Calculated net spin moment per atom and formation energy of crystals of space group P6/mmm

The table lists 13 crystals of space group P6/mmm with their net spin moment per atom and formation energy. All values were calculated with PBE in VASP.

| crystal | net moment per atom (μB) | formation energy (eV/atom) |
|---|---|---|
| ScV6Sn6 | 0.00 | −0.20 |
| Ta7Mn3B8 | 0.14 | −0.71 |
| Hf6TaCo3C8 | 0.16 | −0.03 |
| Y3Co9Ni4B2 | 0.50 | −0.28 |
| YMn6Si4Ge2 | 0.86 | −0.41 |
| CaAl6Fe2Ag3 | 0.27 | −0.03 |
| KZn6In3Co2 | 0.10 | 0.08 |
| LaFe3CoB | 1.13 | −0.12 |
| BaZrNi10 | 0.25 | −0.05 |
| SrIn3Ni2Ag6 | 0.00 | −0.03 |
| SrAl9Ni2 | 0.00 | −0.36 |
| ZrV6Si2Ge4 | 0.00 | −0.47 |
| ScCr6Ge6 | 0.00 | −0.19 |

For these crystals, the formation energy and the net spin moment per atom do not seem to be related. Split the table in two. The 3 crystals that contain boron have a mean net spin moment per atom of 0.59 μB. The remaining ones average 0.16 μB.

A calculated result does not mean the crystal can be made. Some of the crystals here are known only on paper.